### Table of mean nearest-neighbour distance and density for crystals of three elements

The table lists the mean nearest-neighbour distance and density of 10 crystals of three elements, calculated with MACE-MPA-0+D3(BJ) in MACE 0.3.16.

| crystal | structure | mean nearest-neighbour distance (Å) | density (g/cm³) |
|---|---|---|---|
| HfTiO4 | P-4m2 | 1.985 | 7.700 |
| LaGaO3 | Imma | 2.065 | 7.160 |
| HfSnO4 | Pmc2_1 | 1.985 | 5.572 |
| MgGeO3 | Pnma | 1.930 | 5.163 |
| In2PI | R3m | 2.765 | 4.871 |
| AlInAs2 | R3m | 2.494 | 4.756 |
| MgZn2O3 | P6_3mc | 1.982 | 4.662 |
| ScSiSe3 | R-3 | 2.365 | 4.393 |
| Al3Sb2As | I-4m2 | 2.563 | 4.152 |
| Li2TeO3 | Cmm2 | 1.925 | 3.871 |

Among the listed crystals, the density of HfTiO4 is highest and that of Li2TeO3 is lowest, with 7.700 g/cm³ and 3.871 g/cm³ respectively. In this table, the mean nearest-neighbour distance does not follow the density in any clear way.